The table lists the elastic constant C44, formation energy, bulk modulus and Debye temperature of 8 crystals that contain carbon, calculated with PBEsol in the unnamed code.

| crystal | structure | C44 (GPa) | formation energy (eV/atom) | bulk modulus (GPa) | elastic Debye temperature (K) |
|---|---|---|---|---|---|
| GeSn2C | P-4m2 | 50.20 | 0.6290 | 78 | 295.20 |
| ThB2C | R-3m | 94.44 | -0.5576 | 192 | 540.99 |
| TiAlMo2C2 | P6_3/mmc | 162.65 | -0.5392 | 234 | 657.91 |
| Hf2CrCN2 | P3m1 | 182.14 | -1.1954 | 252 | 573.95 |
| Hf2TaNbC4 | P4/mmm | 187.74 | -0.8440 | 291 | 613.03 |
| TiTa2VC4 | P4/mmm | 191.22 | -0.7092 | 319 | 717.10 |
| Hf3TaC4 | Pm-3m | 191.66 | -0.9446 | 274 | 573.18 |
| Be2C | antifluorite | 211.37 | -0.2685 | 206 | 1683.61 |

The highest elastic constant C44 was found for Be2C, at 211.37 GPa. The lowest elastic constant C44 belonged to GeSn2C, at 50.20 GPa. A higher elastic constant C44 generally went together with a higher Debye temperature. Hf3TaC4 was an exception when compared with TiAlMo2C2. Its elastic constant C44 was higher, 191.66 GPa against 162.65 GPa, and yet its Debye temperature was lower, 573.18 K against 657.91 K. Of the entries, 3 contain tantalum. Their mean elastic constant C44 was 190.21 GPa, compared with 140.16 GPa for the others.